### Results for films that contain tellurium: minimum direct gap and ionisation energy

The table below lists minimum direct gap and ionisation energy for 7 films that contain tellurium, all calculated with HSEsol in VASP. For the structures, we relied on a prior relaxation with PBE.

```
crystal         crystal structure    film  minimum direct gap (eV)  ionisation energy (eV)
HgZnTe2(11-20)               P3m1   4.5 Å                     2.72                   6.046
Cd2TeSe(11-20)               P3m1   6.8 Å                     2.41                   6.212
MgTe(10-10)             NiAs type  14.7 Å                     2.19                   6.173
RbCuTe(100)                P4/nmm   7.1 Å                     1.73                   3.662
In2TeS(100)                Pmn2_1   6.4 Å                     0.89                   5.824
ZnHg2Te3(010)                Imm2  20.6 Å                     0.85                   5.506
HgTe(110)             zinc blende  11.8 Å                     0.85                   5.421
```

The minimum direct gap and the ionisation energy move in the same direction for most of these crystals, with a larger minimum direct gap generally meaning a higher ionisation energy. The tendency does not hold for RbCuTe(100) compared with ZnHg2Te3(010). Although the minimum direct gap of RbCuTe(100) is larger, at 1.73 eV against 0.85 eV, its ionisation energy of 3.662 eV is lower than the 5.506 eV of ZnHg2Te3(010). Of all entries, Cd2TeSe(11-20) has the highest ionisation energy, at 6.212 eV, and RbCuTe(100) the lowest, at 3.662 eV.